We calculated the Fermi velocity, mean nearest-neighbour distance and density of 13 crystals of space group P6/mmm with PBE, using SIESTA 5.4.2. The results are summarized in the table. The mean atomic mass is not a result of the calculations. It follows directly from the formula.

| crystal | mean atomic mass (u) | mean Fermi velocity (×10⁵ m/s) | mean nearest-neighbour distance (Å) | density (g/cm³) |
|---|---|---|---|---|
| AgPb2 | 174 | 8.4 | 3.19 | 10.27 |
| BaGa2 | 92 | 3.0 | 2.94 | 5.18 |
| LaPd2 | 117 | 4.4 | 2.83 | 8.53 |
| CaZn2 | 57 | 6.0 | 2.78 | 4.42 |
| HfGa2 | 106 | 6.6 | 2.65 | 9.98 |
| NbSi2 | 50 | 7.7 | 2.58 | 5.53 |
| ScP2 | 36 | 8.2 | 2.56 | 3.51 |
| CoSi2 | 38 | 3.5 | 2.44 | 5.07 |
| HfC2 | 68 | 9.1 | 2.07 | 11.49 |
| NbB2 | 38 | 8.1 | 2.02 | 6.82 |
| WB2 | 68 | 7.3 | 1.98 | 12.77 |
| VB2 | 24 | 4.8 | 1.93 | 5.08 |
| ScC2 | 23 | 6.4 | 1.90 | 4.49 |

Crystals with a larger mean nearest-neighbour distance tend to have a higher mean atomic mass as well. For ScP2 and WB2, the relation is reversed. The mean nearest-neighbour distance of ScP2 is larger (2.56 Å against 1.98 Å), but its mean atomic mass is lower (36 u against 68 u). Among these crystals, AgPb2 has the largest mean nearest-neighbour distance (3.19 Å) and ScC2 the smallest (1.90 Å). PBE tends to overestimate volumes slightly, and the densities are correspondingly slightly low.